All values in the table are calculated. They cover the formation energy and lattice parameter a of 6 crystals of space group P3m1 that contain nitrogen and come from SCAN+rVV10 runs in VASP.

```
crystal    formation energy (eV/atom)  a (Å)
MgHfN2                        -1.6840   3.23
HfCuN2                        -0.8388   3.21
HfCdN2                        -1.0391   3.29
AlGaIn4N6                     -0.3953   3.39
HfZnN2                        -1.2572   3.23
Al2GaInN4                     -0.9847   3.22
```

The lattice parameter a ranges from 3.21 Å for HfCuN2 to 3.39 Å for AlGaIn4N6. Knowing the formation energy of a crystal here says little about its lattice parameter a.